For 8 crystals of 5 elements, the table reports the band gap, volume per atom and density. These are calculated values: VASP was used with AM05 throughout. Please keep in mind that the mean atomic mass follows from the formula alone and did not come out of the calculations.

| crystal | band gap (eV) | volume per atom (Å³) | mean atomic mass (u) | density (g/cm³) |
|---|---|---|---|---|
| NaLiVBiO6 (R3) | 1.289 | 12.5 | 38.58 | 5.1 |
| CaZrTiPbO6 (I-4) | 2.534 | 12.5 | 48.24 | 6.4 |
| HfTa2NbGa2Co6 (P3m1) | 0.000 | 12.9 | 93.86 | 12.1 |
| BaNaTiBiO6 (F-43m) | 0.751 | 13.3 | 51.32 | 6.4 |
| BaNaZrBiO6 (F-43m) | 1.398 | 14.4 | 55.65 | 6.4 |
| CoPd3Te2SeS (P3m1) | 0.000 | 18.0 | 93.05 | 8.6 |
| ZnCdCu4Ge2Se8 (Amm2) | 0.000 | 22.3 | 75.56 | 5.6 |
| Ga3InSb2AsP (Cm) | 0.000 | 26.3 | 84.18 | 5.3 |

Crystals with a higher mean atomic mass mostly have a smaller band gap, though not in every case. Not every pair follows the trend. CaZrTiPbO6, whose mean atomic mass is higher than that of NaLiVBiO6 (48.24 u versus 38.58 u), has a band gap of 2.534 eV, which is larger than the 1.289 eV found for NaLiVBiO6.